### Notes on minimum direct gap, volume per atom and formation energy in crystals of four elements

Below are 7 crystals of four elements with their minimum direct gap, volume per atom and formation energy. All values were calculated in VASP at the PBE level.

| crystal | minimum direct gap (eV) | volume per atom (Å³) | formation energy (eV/atom) |
|---|---|---|---|
| Sc2Al2BN5 (R3m) | 2.155 | 11.3 | −1.06 |
| Cd5TeSe2S2 (I-4m2) | 0.420 | 29.4 | −0.58 |
| Ba4ZrSn3O12 (Im-3m) | 2.230 | 14.8 | −2.47 |
| LiTi2AlO6 (Pmm2) | 3.189 | 13.3 | −2.73 |
| Zn3Cd4Te6Se (R3m) | 0.460 | 32.4 | −0.47 |
| Sr2NbInO6 (Amm2) | 3.128 | 14.4 | −2.56 |
| KYZr2O6 (P4/mmm) | 3.035 | 14.0 | −3.10 |

Of all entries, LiTi2AlO6 shows the largest minimum direct gap (3.189 eV) and Cd5TeSe2S2 the smallest (0.420 eV). Where the minimum direct gap is larger, the formation energy tends to be lower. Compare LiTi2AlO6 with KYZr2O6: LiTi2AlO6 has the larger minimum direct gap (3.189 eV against 3.035 eV) but the higher formation energy (−2.73 eV/atom against −3.10 eV/atom). Taking only the 4 crystals that contain oxygen gives a mean minimum direct gap of 2.896 eV. All other entries give 1.012 eV. Caution: some of these crystals exist only on paper, and the calculations cannot tell which of them can be made.